This table holds calculated mean nearest-neighbour distance, density and net spin moment per atom of 8 crystals of space group Pm. Method: PBE, program: GPAW 26.7.0.

| crystal | mean nearest-neighbour distance (Å) | density (g/cm³) | net moment per atom (μB) |
|---|---|---|---|
| Mn2Cd4Te3Se3 | 2.671 | 5.231 | 0.8 |
| Ti2Al2Cu3Ag | 2.555 | 6.258 | 0.0 |
| MnZnCo2F8 | 2.053 | 4.322 | 0.9 |
| TiTaNb2O8 | 1.994 | 6.412 | 0.1 |
| Fe3NiB4 | 1.961 | 7.000 | 0.3 |
| FeCo2NiB4 | 1.960 | 7.268 | 0.0 |
| TiTaV2O8 | 1.935 | 5.811 | 0.2 |
| CoGeSnO4 | 1.927 | 4.378 | 0.4 |

Among the 3 crystals that contain titanium, the mean net spin moment per atom is 0.1 μB. Among the others it is 0.5 μB. The net spin moment per atom and the density tend to move in opposite directions: a larger net spin moment per atom mostly comes with a lower density. Compare Fe3NiB4 and Ti2Al2Cu3Ag: the net spin moment per atom is larger for Fe3NiB4 (0.3 μB, against 0.0 μB), but the density is higher (7.000 g/cm³, against 6.258 g/cm³). PBE tends to overestimate volumes slightly, so the densities here are likely slightly too low.